Below are calculated values of minimum direct gap and effective hole mass for 13 crystals of three elements. The calculations used LDA in CP2K 2026.2. All calculations start from structures that had been relaxed with r2SCAN+D3(BJ). The mean atomic mass is given for reference. It follows from the formula alone.

```
crystal    structure  mean atomic mass (u)  minimum direct gap (eV)  hole mass (mₑ)
ScB6N7          Fmm2                 14.85                     2.36           1.043
ScB5N6         P-62m                 15.25                     2.29           1.999
GaB5N6         P-62m                 17.32                     3.71           0.885
InB6N7          Fmm2                 19.84                     3.26           1.164
ZnGe2H6       P2_1/c                 24.08                     2.66           1.022
MgSn3O4         I4mm                 55.55                     1.67           0.923
Mo4SeS7           Cm                 57.27                     1.43           0.760
MgSn5O6         P4mm                 59.49                     1.42           1.249
Ga4Se3S           Cm                 68.48                     0.86           0.265
Ga5InSe6          Cm                 78.11                     0.55           0.176
Ga3InSe4        P3m1                 79.98                     0.43           0.154
Mo5Te2Se8         Cm                 91.11                     1.33           0.993
In2TeSe         C2/m                109.05                     0.56           0.247
```

ScB5N6 has the largest effective hole mass in the table, at 1.999 mₑ. Ga3InSe4 has the smallest, at 0.154 mₑ. Where the minimum direct gap is larger, the effective hole mass is mostly larger too. GaB5N6 has a larger minimum direct gap than MgSn5O6, at 3.71 eV against 1.42 eV. Yet its effective hole mass is smaller, at 0.885 mₑ against 1.249 mₑ.